### Calculated maximum shift of a host atom and defect formation energy of point defects in crystals that contain caesium

This exercise uses 11 point defects in crystals that contain caesium. Their maximum shift of a host atom and defect formation energy come from calculations with MACE-MPA-0+D3(BJ) in MACE 0.3.16.

```
crystal	crystal structure	defect	max. shift of a host atom (Å)	defect formation energy (eV)
CsBr	I4/mmm	Br interstitial, −1.5% biaxial strain in the (001) plane, cell of 33 atoms	0.45	-0.310
CsRbSnI6	F-43m	Rb-on-Cs antisite, cell of 36 atoms	0.02	0.259
CsAgO	I4/mmm	Cs-on-Ag antisite, cell of 36 atoms	0.46	-0.284
CsK3Cl4	Pm-3m	Cl vacancy (next to 6 K), cell of 31 atoms	0.14	4.391
Cs2Se	Pnma	Se interstitial, cell of 25 atoms	1.11	3.199
Cs2NaAlCl6	Fm-3m	Cs vacancy, cell of 29 atoms	0.22	4.981
Cs2Rb2BrCl3	Pmm2	Cl-on-Br antisite, +0.8% biaxial strain in the (100) plane, cell of 32 atoms	0.07	-0.271
Cs2ZrI3Br3	R3m	Cs vacancy (site 2 of 2), cell of 35 atoms	0.07	3.782
Cs2PbO3	Cmcm	Cs interstitial, cell of 37 atoms	1.12	0.872
Cs2SiAs2	Ibam	Cs vacancy, cell of 29 atoms	0.27	1.433
CsYCdSe3	Cmcm	Cd vacancy, cell of 35 atoms	0.15	2.122
```

The defect formation energy and the maximum shift of a host atom show no clear relation in this table. The maximum shift of a host atom ranges from 0.02 Å for the Rb-on-Cs antisite in CsRbSnI6 to 1.12 Å for the Cs interstitial in Cs2PbO3.

Each defect is neutral. Its energy assumes that atoms are exchanged with the pure elements.